## Calculated density of states near the Fermi level and net spin moment per atom of films that contain iron

The following table contains calculated density of states near the Fermi level and net spin moment per atom for 8 films that contain iron. All calculations used PBEsol and were run in VASP.

| crystal | crystal structure | film | DOS within 0.2 eV of the Fermi level (states/eV per atom) | net moment per atom (μB) |
|---|---|---|---|---|
| FeGe(001) | P2_13 | 4.6 Å | 0.9 | 1.02 |
| MnFeP2(010) | Pmn2_1 | 15.5 Å | 0.8 | 0.39 |
| Al5FeCu4(010) | C2/m | 4.0 Å | 0.6 | 0.15 |
| Fe3Ni2(110) | C2/m | 3.7 Å | 1.1 | 1.95 |
| FeNiB(010) | Ima2 | 10.0 Å | 0.8 | 0.78 |
| FeCoNi(110) | I4mm | 3.5 Å | 1.3 | 1.76 |
| Fe2NiSi(110) | F-43m | 3.9 Å | 0.8 | 1.22 |
| Mn2Fe3Co5Ni5(010) | – | 9 Å, Mn at the surface | 1.2 | 1.73 |

On the whole, the density of states near the Fermi level tends to be higher where the net spin moment per atom is larger. Fe3Ni2(110) and FeCoNi(110) provide a counterexample. The net spin moment per atom of Fe3Ni2(110) is larger (1.95 μB against 1.76 μB), but the density of states near the Fermi level of Fe3Ni2(110) is lower (1.1 states/eV per atom against 1.3 states/eV per atom). FeCoNi(110) shows the highest density of states near the Fermi level of all entries, 1.3 states/eV per atom. At the other end of the range lies Al5FeCu4(010), with 0.6 states/eV per atom.